### Crystals that contain silicon: calculated minimum direct gap, effective electron mass, volume per atom and density

Here I report calculated minimum direct gap, effective electron mass, volume per atom and density for 12 crystals that contain silicon. All values come from PBE calculations carried out in GPAW 26.7.0.

```
crystal                minimum direct gap (eV)  electron mass (mₑ)  volume per atom (Å³)  density (g/cm³)
ZnSiS3 (R3c)                              0.44               0.153                17.328             3.63
Si3GeC2 (C222_1)                          0.33               0.239                13.607             3.68
Si3SnC4 (Amm2)                            1.31               0.289                11.898             4.38
Si5Ge6Sn (P-4m2)                          0.34               0.294                23.232             4.14
Hf5SiN8 (R-3m)                            1.25               0.322                12.664             9.67
ZrSi7C8 (Pm)                              1.66               0.458                11.253             3.54
SiGeO4 (P-3m1)                            3.65               0.469                19.614             2.32
HfSiO4 (I4_1md)                           3.17               0.477                10.558             7.09
SiGeSnS6 (Cc)                             1.86               0.548                25.785             2.95
HfSiO4 (P-3m1)                            3.86               0.786                23.056             3.25
HfPtSi (half-Heusler)                     2.12               1.032                18.988            11.71
SiPbB2O6 (R-3)                            4.64               1.454                10.744             5.45
```

As a rule, though not without exceptions, the crystals with a larger minimum direct gap are also those whose effective electron mass is larger. An exception is found for SiGeO4 and SiGeSnS6: the minimum direct gap of SiGeO4 is larger (3.65 eV against 1.86 eV), yet its effective electron mass is smaller (0.469 mₑ against 0.548 mₑ).